The table lists the elastic constant C12 and formation energy of 12 crystals that contain titanium, calculated with PET-OMat-S in UPET.

```
crystal      structure  C12 (GPa)  formation energy (eV/atom)
TiNiCuW           P4mm     224.82                       0.014
TiCoN2            P3m1     163.48                      -0.747
Ti3Mo3SiGe2      P-62m     142.71                      -0.533
TiTaAl3Co3       P-4m2     128.46                      -0.269
Ti2TaN3            R32     126.59                      -1.419
TiTaNb2           P4mm     121.26                       0.049
TiNbAl3Ni3         R3m     120.73                      -0.429
TiCo6Si3Sn3       P3m1      95.30                      -0.225
Ti4ZnSnC2        P-6m2      78.29                      -0.669
YTi2N         P6_3/mmc      76.76                      -0.782
Ti2AlAs3         P-6m2      52.77                      -0.573
TiSi4C5          I-4m2      29.13                      -0.174
```

Of all entries, TiTaNb2 has the highest formation energy (0.049 eV/atom) and Ti2TaN3 the lowest (-1.419 eV/atom). Sorting by formation energy leaves the elastic constant C12 without any clear pattern. Averaged over the 3 crystals that contain nitrogen, the formation energy is -0.983 eV/atom, against -0.312 eV/atom for the others. The calculations do not settle whether these crystals can be made, and some of them have never existed outside paper.